### Table of mean nearest-neighbour distance and density: crystals of space group Pmm2

The mean nearest-neighbour distance and density below were calculated for 11 crystals of space group Pmm2 with PBEsol, using SIESTA 5.4.2. The column of mean atomic mass follows directly from each formula.

```
crystal,mean nearest-neighbour distance (Å),mean atomic mass (u),density (g/cm³)
Pb2SeS,3.02,131.36,7.9
MgZn2CdTe4,2.70,97.23,5.1
Ni2AgSn,2.65,85.99,10.0
AlNiCuRh,2.54,63.03,8.5
Ga2In2As3P,2.48,78.10,5.2
TaGeSnC,2.24,96.08,8.2
TaWN2,2.20,98.20,15.7
Sr2TaBiO6,2.09,66.12,6.6
ZrHf2NbO8,2.06,55.76,8.5
BaTi2PbO6,2.06,53.63,7.1
Ti3NbO8,1.87,30.37,2.9
```

By and large, the crystals with the larger mean nearest-neighbour distance are also those with the higher mean atomic mass. Compare Ni2AgSn with TaWN2. With 2.65 Å, Ni2AgSn has the larger mean nearest-neighbour distance (against 2.20 Å), yet its mean atomic mass of 85.99 u is lower than the 98.20 u of TaWN2.